Results for films with (100) faces, ionisation energy, band gap and electron affinity

The table lists ionisation energy, band gap and electron affinity for 14 films with (100) faces, all calculated with r2SCAN+D4 in VASP. The geometries used here come from an earlier relaxation with r2SCAN.

| crystal | crystal structure | film | ionisation energy (eV) | band gap (eV) | electron affinity (eV) |
|---|---|---|---|---|---|
| NaBF4(100) | Cmcm | 10.2 Å | 9.95 | 8.959 | 0.99 |
| NaHS(100) | P2_1/m | 11.3 Å | 5.17 | 3.661 | 1.51 |
| LaCuSeO(100) | P4/nmm | 4.0 Å | 4.04 | 1.409 | 2.63 |
| NaMgSb(100) | P4/nmm | 11.5 Å | 4.35 | 1.329 | 3.02 |
| InI(100) | Cmcm | 9.5 Å | 5.41 | 2.040 | 3.37 |
| Al5As3P2(100) | I-4m2 | 4.0 Å | 5.91 | 2.379 | 3.53 |
| ZnCd2SeS2(100) | I-4m2 | 4.1 Å | 5.90 | 2.370 | 3.53 |
| KAgSb2S4(100) | C2 | 17.1 Å | 5.13 | 1.507 | 3.62 |
| Cd2TeSe(100) | P4/nmm | 8.3 Å | 5.07 | 1.325 | 3.75 |
| AlGaInN3(100) | P2_1 | 9.8 Å | 5.54 | 1.706 | 3.83 |
| Ga3Sb2As(100) | I-4m2 | 8.5 Å | 4.77 | 0.689 | 4.08 |
| AlGa2P3(100) | C2 | 17.3 Å | 5.67 | 1.442 | 4.22 |
| Al2InSb3(100) | I-4m2 | 6.7 Å | 4.98 | 0.277 | 4.70 |
| MgSb2O6(100) | P4_2/mnm | 9.4 Å | 8.59 | 2.328 | 6.26 |

NaBF4(100) has the largest band gap of the set, 8.959 eV, while the smallest band gap is that of Al2InSb3(100), 0.277 eV. As a rule, though with exceptions, the ionisation energy is higher in crystals whose band gap is larger. An exception is NaHS(100) against AlGa2P3(100). Its band gap is larger (3.661 eV against 1.442 eV), yet its ionisation energy is lower (5.17 eV against 5.67 eV). A further pair goes against the trend as well. Compared with Al2InSb3(100), LaCuSeO(100) has the larger band gap, 1.409 eV against 0.277 eV, but its ionisation energy, at 4.04 eV, is lower than the 4.98 eV of Al2InSb3(100). Although ZnCd2SeS2(100) and MgSb2O6(100) hardly differ in band gap (2.370 eV versus 2.328 eV), their ionisation energy values, 5.90 eV and 8.59 eV, are clearly different. Mean band gap: 4.650 eV for the 3 crystals that contain sodium, 1.588 eV for all others.